Calculations with LDA (VWN), performed in FLEUR MaX-R8.1, provide the maximum atomic spin moment and density of states near the Fermi level of the 9 films with (110) faces gathered in the following table. Structural relaxation had been carried out beforehand with PBEsol, and these structures were used without change.

```
crystal	crystal structure	film	max. spin moment of an atom (μB)	DOS within 0.2 eV of the Fermi level (states/eV per atom)
BeCo(110)	CsCl type	14.5 Å	0.79	1.019
CoNi(110)	P4/mmm	5.2 Å	1.84	1.641
CoNiPt2(110)	Pmmm	8.6 Å	1.94	1.264
MnRh2Re(110)	–	8 Å, Re at the surface	2.54	1.337
FeCo3(110)	Pmmm	8.0 Å	2.68	1.144
FePt(110)	P4/mmm	11.4 Å	3.05	0.870
MnZn(110)	CsCl type	10.4 Å	3.22	0.850
MnRh(110)	–	8 Å, Mn at the surface	3.55	1.116
MnPd(110)	CsCl type	4.3 Å	3.97	0.518
```

The maximum atomic spin moment and the density of states near the Fermi level broadly move in opposite directions: where the maximum atomic spin moment is larger, the density of states near the Fermi level is usually lower. Not every pair follows this pattern. Although MnRh2Re(110) has a larger maximum atomic spin moment than BeCo(110), 2.54 μB versus 0.79 μB, its density of states near the Fermi level of 1.337 states/eV per atom is higher than that of BeCo(110), which is 1.019 states/eV per atom. The mean maximum atomic spin moment is 1.81 μB among the 4 crystals that contain cobalt and 3.27 μB among the remaining ones.